## Calculated maximum gap near the Fermi level, substitution energy and distance to the site's neighbours of tin-doped crystals

This report covers 17 tin-doped crystals. Their maximum gap near the Fermi level, substitution energy and distance to the site's neighbours were obtained from r2SCAN+D3(BJ) calculations carried out in the unnamed code and are given in the following table.

| crystal | crystal structure | defect | max. gap near the Fermi level (eV) | substitution energy (eV) | mean distance to neighbours (Å) |
|---|---|---|---|---|---|
| LaAlO3 | R-3c | Sn-doped, cell of 40 atoms | 4.457 | 7.63 | 1.999 |
| TiAl2O5 | Cmcm | Sn-doped, cell of 48 atoms | 3.481 | 5.80 | 2.031 |
| WS2 | P6_3/mmc | Sn-doped, cell of 24 atoms | 0.645 | 5.37 | 2.509 |
| Al3CuP2Se2 | P-4m2 | Sn-doped, cell of 32 atoms | 0.870 | 3.04 | 2.562 |
| MgZnO2 | P-4m2 | Sn-doped, cell of 32 atoms | 1.667 | 2.21 | 2.215 |
| GaIn2Se3 | P1 | Sn-doped, cell of 36 atoms | 0.614 | 1.58 | 2.730 |
| InSe | R3m | Sn-doped, cell of 28 atoms | 0.531 | 1.55 | 2.779 |
| SiS2 | Ibam | Sn-doped, cell of 48 atoms | 2.789 | 1.46 | 2.383 |
| Ga2AgAsSe2 | I-4m2 | Sn-doped, cell of 30 atoms | 0.235 | 1.33 | 2.697 |
| GaCd2AgTe4 | I-42m | Sn-doped, cell of 32 atoms | 0.543 | 1.19 | 2.897 |
| YSc2InN4 | I-4m2 | Sn-doped, −0.75% biaxial strain in the (001) plane, cell of 40 atoms | 1.185 | 1.12 | 2.275 |
| InB2N3 | P3m1 | Sn-doped, cell of 48 atoms | 0.277 | 0.74 | 2.052 |
| GeO2 | P4_2/mnm | Sn-doped, cell of 48 atoms | 2.484 | 0.44 | 2.008 |
| Bi3SbTe3Se3 | Cm | Sn-doped, cell of 30 atoms | 0.410 | 0.26 | 3.015 |
| GeBiTe3 | P-31m | Sn-doped, cell of 30 atoms | 0.304 | 0.18 | 3.121 |
| GeS2 | P4_2/nmc | Sn-doped, cell of 24 atoms | 1.495 | −0.02 | 2.395 |
| Cu3PSe4 | I-42m | Sn-doped, cell of 40 atoms | 0.219 | −1.00 | 2.545 |

The table shows a tendency for the distance to the site's neighbours to decrease as the maximum gap near the Fermi level increases, though not without exceptions. This does not hold for Sn-doped Al3CuP2Se2 and Sn-doped InB2N3. The maximum gap near the Fermi level is 0.870 eV for Sn-doped Al3CuP2Se2 and 0.277 eV for Sn-doped InB2N3, while the distance to the site's neighbours is 2.562 Å and 2.052 Å, so the distance to the site's neighbours of Sn-doped Al3CuP2Se2 is larger. The tendency is not followed by Sn-doped GaCd2AgTe4 and Sn-doped Cu3PSe4 either. For Sn-doped GaCd2AgTe4 the maximum gap near the Fermi level is 0.543 eV and for Sn-doped Cu3PSe4 it is 0.219 eV, so that Sn-doped GaCd2AgTe4 has the larger maximum gap near the Fermi level. Its distance to the site's neighbours, however, is larger: 2.897 Å for Sn-doped GaCd2AgTe4 against 2.545 Å for Sn-doped Cu3PSe4. The 4 crystals that contain oxygen have a mean maximum gap near the Fermi level of 3.022 eV, compared with 0.778 eV for the others. All defects considered are neutral. Their energies are given for atoms exchanged with the pure elements.